### Calculated mean nearest-neighbour distance, surface energy and density of states near the Fermi level of films with (010) faces that contain tungsten

Here are 10 films with (010) faces that contain tungsten with their mean nearest-neighbour distance, surface energy and density of states near the Fermi level, all calculated with r2SCAN in the unnamed plane-wave code.

```
crystal	crystal structure	film	mean nearest-neighbour distance (Å)	surface energy (J/m²)	DOS within 0.2 eV of the Fermi level (states/eV per atom)
TaWSi4(010)	Cmmm	8.0 Å	2.527	2.26	0.32
AlWO4(010)	P2_1/c	9.0 Å	1.842	1.16	0.40
NbWO4(010)	Cmmm	3.5 Å	1.956	1.45	0.46
W2MoSi5Ge(010)	Cm	9.1 Å	2.526	2.27	0.47
W2Si3Ge(010)	Amm2	11.5 Å	2.541	2.27	0.48
W2C(010)	Pbcn	6.0 Å	2.077	3.29	0.62
YWO4(010)	Cmmm	6.9 Å	2.003	0.71	0.65
TaW(010)	P2/m	6.8 Å	2.722	3.11	0.92
VW3(010)	Cmmm	6.7 Å	2.651	3.52	0.93
Ta3WMo2(010)	Amm2	6.4 Å	2.572	3.57	1.10
```

Of all the crystals here, Ta3WMo2(010) comes out with the highest surface energy (3.57 J/m²), while YWO4(010) has the lowest (0.71 J/m²). I see a tendency for the mean nearest-neighbour distance to be larger in crystals whose surface energy is higher. Compare W2C(010) with W2Si3Ge(010). The surface energy is 3.29 J/m² for W2C(010) and 2.27 J/m² for W2Si3Ge(010). The mean nearest-neighbour distance is 2.077 Å and 2.541 Å. So W2C(010) has the higher surface energy and yet the smaller mean nearest-neighbour distance. Of the crystals in the table, 3 contain oxygen. Their mean surface energy is 1.11 J/m², against 2.90 J/m² for the others.